Elastic constant C33 and maximum zone-centre phonon frequency without LO shift for a set of crystals of three elements

Below are 10 crystals of three elements with their elastic constant C33 and maximum zone-centre phonon frequency without LO shift. I computed every value in LAMMPS 22 Jul 2025 at the EAM level.

| crystal | C33 (GPa) | max. phonon at Γ, no LO shift (cm⁻¹) |
|---|---|---|
| Fe2Co7Pt (P3m1) | 319.7 | 309 |
| AlCoNi (P3m1) | 318.1 | 346 |
| Fe2Ni2Pt (R-3m) | 278.3 | 292 |
| Ni2PdPt (I4/mmm) | 229.8 | 258 |
| NiCu2Pt (I4/mmm) | 218.7 | 277 |
| AlCoAg (P3m1) | 213.1 | 277 |
| CoCu2Ag (P-6m2) | 194.4 | 264 |
| Cu9Au2Pt (P-3m1) | 179.8 | 243 |
| Zr4CoAu (I422) | 157.7 | 227 |
| Ti2CoCu (P4/mmm) | 124.0 | 268 |

In this table AlCoNi reaches the highest maximum zone-centre phonon frequency without LO shift, 346 cm⁻¹, while Zr4CoAu has the lowest maximum zone-centre phonon frequency without LO shift, 227 cm⁻¹. On the whole, a higher elastic constant C33 goes with a higher maximum zone-centre phonon frequency without LO shift in this table. This does not hold for Ni2PdPt and AlCoAg: Ni2PdPt has the higher elastic constant C33 of the two, 229.8 GPa against 213.1 GPa, and still the lower maximum zone-centre phonon frequency without LO shift, 258 cm⁻¹ against 277 cm⁻¹.